Density of states near the Fermi level and formation energy in crystals of space group Pmn2_1 that contain nitrogen

For 9 crystals of space group Pmn2_1 that contain nitrogen, density of states near the Fermi level and formation energy were calculated with PBE, using VASP. The table gives the results. Mean atomic masses come from the formulas, not from the calculations.

| crystal | mean atomic mass (u) | DOS within 0.2 eV of the Fermi level (states/eV per atom) | formation energy (eV/atom) |
|---|---|---|---|
| In2SbN | 91.35 | 0.2 | 0.18 |
| ZrRuN | 68.77 | 0.6 | −0.57 |
| TiMoN | 52.61 | 0.6 | −0.91 |
| ZrVN | 52.06 | 0.6 | −0.98 |
| TiNbN | 51.59 | 0.4 | −1.14 |
| ZrHfCN | 73.93 | 0.3 | −1.24 |
| ZrTiN | 51.03 | 0.5 | −1.24 |
| HfTiN | 80.12 | 0.5 | −1.25 |
| ZrHfN | 94.57 | 0.5 | −1.26 |

In2SbN has the highest formation energy in the table, 0.18 eV/atom. ZrHfN has the lowest, −1.26 eV/atom. In this table, mean atomic mass and formation energy show no clear relation. Mean formation energy: −1.25 eV/atom for the 3 crystals that contain hafnium, −0.78 eV/atom for the others.